### Maximum zone-centre phonon frequency without LO shift and band gap of crystals that contain oxygen, calculated values

The table below lists the maximum zone-centre phonon frequency without LO shift and band gap of 11 crystals that contain oxygen. I calculated all values with AM05 in SIESTA 5.4.2.

| crystal | structure | max. phonon at Γ, no LO shift (cm⁻¹) | band gap (eV) |
|---|---|---|---|
| Li2MoO4 | spinel | 892 | 3.83 |
| NbAlO4 | Pnc2 | 867 | 3.00 |
| TaAlPb2O6 | Fm-3m | 819 | 2.66 |
| RbIO4 | F-43m | 780 | 1.98 |
| MgZnO2 | R3m | 548 | 1.79 |
| Mg2TaAlO6 | Fm-3m | 958 | 1.69 |
| MgZn3O4 | P3m1 | 595 | 1.36 |
| GaCuO2 | P6_3/mmc | 741 | 0.91 |
| Ca3PbO | Pm-3m | 285 | 0.00 |
| CdCuO2 | P4/mmm | 596 | 0.00 |
| WGeO4 | Cmmm | 672 | 0.00 |

The maximum zone-centre phonon frequency without LO shift is highest for Mg2TaAlO6, with 958 cm⁻¹, and lowest for Ca3PbO, with 285 cm⁻¹. In most cases, the crystal with the higher maximum zone-centre phonon frequency without LO shift also has the larger band gap. I note an exception in Mg2TaAlO6 and TaAlPb2O6: Mg2TaAlO6 has the higher maximum zone-centre phonon frequency without LO shift (958 cm⁻¹, against 819 cm⁻¹ for TaAlPb2O6), while its band gap of 1.69 eV is smaller than the 2.66 eV of TaAlPb2O6.